Band gaps in crystals that contain yttrium, calculated values

Values of band gaps for 8 crystals that contain yttrium. They were calculated in CP2K 2026.2 with PBE. The crystal structures come from an earlier relaxation with r2SCAN. Unlike the other columns, the mean atomic mass is derived from the formula.

```
crystal      structure  mean atomic mass (u)  band gap (eV)
YB4             P4/mbm                    26            0.0
Y2Pb2O7          Fd-3m                    64            0.0
Y2C3             I-43d                    43            0.0
YGa6InN8          C2/m                    46            0.0
Y2WO6             Cmce                    51            0.7
Y3InN4            C2/c                    55            1.2
YSc3ZrHfO10         Cm                    41            4.5
Y2O3              R-3c                    45            4.6
```

In this table, mean atomic mass and band gap show no clear relation. Split the table by whether the crystals contain oxygen. The 4 that do have a mean band gap of 2.4 eV. The others average 0.3 eV.